Calculated distance to the site's neighbours and density of states near the Fermi level for point defects in crystals that contain cadmium

In the following table, 9 point defects in crystals that contain cadmium are compared by their distance to the site's neighbours and density of states near the Fermi level. These values come from calculations with PBE in VASP.

```
crystal     crystal structure                                            defect  mean distance to neighbours (Å)  DOS within 0.4 eV of the Fermi level (states/eV per atom)
MgCdSn2Se4               Cmmm                                          12.5% Cl                             3.04                                                        0.2
Be4CdAu3                   R3                                          12.5% Zn                             2.86                                                        0.2
Cd                        hcp  2.78% Ag, +2% biaxial strain in the (0001) plane                             3.18                                                        0.3
Cd2SeS                   R-3m                                          14.3% Br                             3.00                                                        0.1
CdPbTe2                  R-3m                        Bi-doped, cell of 28 atoms                             3.20                                                        0.2
LiCd                  WC type                        Mg-doped, cell of 36 atoms                             3.06                                                        0.4
Zn5Cd                   P-6m2                        Al-doped, cell of 24 atoms                             2.83                                                        0.3
CdPd5Se                P4/mmm                                            10% Pt                             2.83                                                        0.4
CdSnSb2                   R3m                        In-doped, cell of 28 atoms                             2.92                                                        0.3
```

Knowing the density of states near the Fermi level of a crystal here does not say much about its distance to the site's neighbours.